The table lists the change in volume per atom, distance to the site's neighbours and density of states near the Fermi level of 9 point defects in crystals that contain germanium, calculated with r2SCAN in the unnamed code.

| crystal | crystal structure | defect | change in volume (%) | mean distance to neighbours (Å) | DOS within 0.4 eV of the Fermi level (states/eV per atom) |
|---|---|---|---|---|---|
| Ti2SiGe | C2/m | Sb-doped, cell of 28 atoms | 3.2 | 2.9485 | 0.578 |
| Pt2Ge | P31m | Zn-doped, cell of 54 atoms | -0.4 | 2.6046 | 0.260 |
| Hf2Ge | I4/mcm | Zr-doped, cell of 24 atoms | 0.3 | 3.2103 | 0.392 |
| Si6GeC5 | Cm | 8.33% Ga | 0.5 | 1.9754 | 0.040 |
| NiPdSiGe | Pm | Pb-doped, cell of 32 atoms | 2.5 | 2.7548 | 0.291 |
| Si5Ge3SnC3 | Cm | P-doped, cell of 24 atoms | -1.4 | 2.2894 | 0.135 |
| Ge3C | R3m | In-doped, cell of 48 atoms | 0.4 | 2.3602 | 0.086 |
| Mo3Ge | Pm-3n | 8.33% W | 0.1 | 2.8664 | 0.471 |
| Ni7PdSi4Ge4 | Pm | 12.5% In | 1.5 | 2.6205 | 0.285 |

There is a general tendency for the density of states near the Fermi level to be higher in crystals where the distance to the site's neighbours is larger. Zr-doped Hf2Ge and Sb-doped Ti2SiGe break the pattern. Zr-doped Hf2Ge has the larger distance to the site's neighbours, 3.2103 Å to 2.9485 Å, but its density of states near the Fermi level is lower, 0.392 states/eV per atom to 0.578 states/eV per atom.